Table of density and lattice parameter b, crystals of space group Pmn2_1 that contain germanium

Below are 9 crystals of space group Pmn2_1 that contain germanium. For each, density and lattice parameter b were calculated with PBE, using the unnamed code.

| crystal | density (g/cm³) | b (Å) |
|---|---|---|
| MoSiGe | 7.19 | 6.2485 |
| NiPtGe2 | 10.74 | 5.5781 |
| CoNiGe2 | 8.11 | 5.3332 |
| CoAgGe2 | 7.72 | 6.7038 |
| Ti2NiIrGe2 | 9.16 | 6.3144 |
| TiNiGe2 | 6.96 | 5.9056 |
| SiGe2Pb | 5.85 | 8.5221 |
| GePbCl4 | 3.57 | 7.7055 |
| NiPdGe2 | 8.45 | 5.6180 |

SiGe2Pb has the largest lattice parameter b in the table, 8.5221 Å. The smallest lattice parameter b belongs to CoNiGe2, with 5.3332 Å. A higher density mostly goes with a smaller lattice parameter b.

CoAgGe2 and TiNiGe2 break the trend. The density is higher for CoAgGe2 (7.72 g/cm³) than for TiNiGe2 (6.96 g/cm³). The lattice parameter b is larger for CoAgGe2 (6.7038 Å) than for TiNiGe2 (5.9056 Å). A further exception follows. Ti2NiIrGe2 has a higher density than CoNiGe2 (9.16 g/cm³ against 8.11 g/cm³). Its lattice parameter b is larger (6.3144 Å against 5.3332 Å). Of the crystals in the table, 5 contain nickel. Mean lattice parameter b of this group: 5.7499 Å. Mean lattice parameter b of the others: 7.2950 Å.